The table below gives the electron affinity, surface energy and minimum direct gap of 7 films that contain tellurium. All values come from r2SCAN calculations carried out in GPAW.

```
crystal,crystal structure,film,electron affinity (eV),surface energy (J/m²),minimum direct gap (eV)
BaTeS2(100),P-42_1m,14.4 Å,4.00,0.4,1.47
CdTe(10-10),wurtzite,15.8 Å,3.99,0.2,1.55
Sn3TeSeS(11-20),P3m1,6.4 Å,3.98,0.3,0.83
HgCdTe2(11-20),P3m1,9.2 Å,3.96,0.2,1.51
Mg5Te3Se2(100),C2/m,18.3 Å,3.64,0.4,1.73
Zn5HgTe6(010),Cm,6.5 Å,3.54,0.3,2.04
SrTe(110),rock salt,11.9 Å,2.39,0.7,1.82
```

BaTeS2(100) shows the largest electron affinity in the table (4.00 eV), while SrTe(110) shows the smallest (2.39 eV). As a rule, though not without exception, the crystals with the larger electron affinity show the smaller minimum direct gap.

Compare BaTeS2(100) with Sn3TeSeS(11-20). The electron affinity of BaTeS2(100) is larger (4.00 eV against 3.98 eV), while its minimum direct gap is larger (1.47 eV against 0.83 eV). Consider CdTe(10-10) and Sn3TeSeS(11-20). Their electron affinity nearly coincides at 3.99 eV and 3.98 eV, while the minimum direct gap takes the distinct values 1.55 eV and 0.83 eV.